**Crystals of space group Pa-3: lattice parameter a and shear modulus**

Here you find 7 crystals of space group Pa-3 with their lattice parameter a and shear modulus, all calculated with PBE+D3(BJ) using the unnamed code.

```
crystal  a (Å)  shear modulus (GPa)
ZrTe2     7.07                20.04
HfSe2     6.54                32.29
TaSe2     6.33                34.52
PtSe2     6.16                36.26
RuSe2     5.94               100.42
FeSe2     5.71               110.24
IrS2      5.69                95.32
```

I see a tendency for lattice parameter a and shear modulus to move in opposite directions, with some exceptions. Compare RuSe2 with IrS2: with lattice parameter a values of 5.94 Å and 5.69 Å, the lattice parameter a of RuSe2 is larger. Its shear modulus, however, is higher, at 100.42 GPa against 95.32 GPa.